Listed here are 9 crystals of space group P-6m2 with their volume per atom and formation energy. The values come from calculations with PBE+D3, run in VASP 6.6.1. Only the formula is needed for the mean atomic mass, which is therefore not a result of the calculations.

```
crystal,mean atomic mass (u),volume per atom (Å³),formation energy (eV/atom)
Al4P2S3,30,18.606,-0.537
Ga2TeSe,87,27.901,-0.455
B2PN,17,12.606,0.131
Al4As2S3,39,19.650,-0.504
Al2PN,25,16.272,0.014
Al4AsPS3,34,19.232,-0.503
Al2SeS,41,23.513,-0.815
AlB3As4,45,20.674,0.652
AlB3N4,14,11.092,-0.619
```

In most cases, a crystal whose volume per atom is larger also has a higher mean atomic mass. Against the trend, Al2SeS combines a larger volume per atom than AlB3As4 (23.513 Å³ versus 20.674 Å³) with a lower mean atomic mass (41 u versus 45 u). In this set the volume per atom is largest for Ga2TeSe (27.901 Å³) and smallest for AlB3N4 (11.092 Å³). Among the 3 crystals that contain nitrogen, the volume per atom averages 13.323 Å³. The remaining crystals average 21.596 Å³.